# Results for films that contain calcium: surface energy and work function

The calculations used PBE as implemented in CP2K 2026.2. They were carried out for 9 films that contain calcium. The table gives the resulting surface energy and work function.

\begin{tabular}{lrrrr}
\hline
crystal & crystal structure & film & surface energy (J/m²) & work function (eV) \\
\hline
CaZn3Se4(010) & Amm2 & 15.2 Å & 0.85 & 4.548 \\
CaSi2(11-20) & CdI2 type & 5.8 Å & 0.83 & 4.293 \\
CaCu2Si2(100) & I4/mmm & 8.1 Å & 1.21 & 4.193 \\
CaAg2P2(100) & I4/mmm & 6.3 Å & 0.76 & 3.938 \\
CaZrCu2Sn2(11-20) & R3m & 6.7 Å & 1.23 & 3.900 \\
CaSn(100) & Cmcm & 9.6 Å & 0.80 & 3.327 \\
Ca2Bi(100) & I4/mmm & 12.1 Å & 0.60 & 2.913 \\
Ca2CdPd(010) & Amm2 & 8.3 Å & 0.60 & 2.615 \\
K5Ca2Bi3(100) & I4/mmm & 8.5 Å & 0.32 & 2.526 \\
\hline
\end{tabular}

Sorted by work function, the table starts with K5Ca2Bi3(100) at 2.526 eV. It ends with CaZn3Se4(010) at 4.548 eV. In most pairs of crystals, the one with the larger work function also has the higher surface energy. Compare CaSi2(11-20) with CaZrCu2Sn2(11-20). CaSi2(11-20) has the larger work function of the two, 4.293 eV against 3.900 eV. Its surface energy is still lower, 0.83 J/m² against 1.23 J/m². This pair is an exception. The work function is almost equal for CaAg2P2(100) and CaZrCu2Sn2(11-20), at 3.938 eV and 3.900 eV. The surface energy is not. It is 0.76 J/m² for CaAg2P2(100) and 1.23 J/m² for CaZrCu2Sn2(11-20).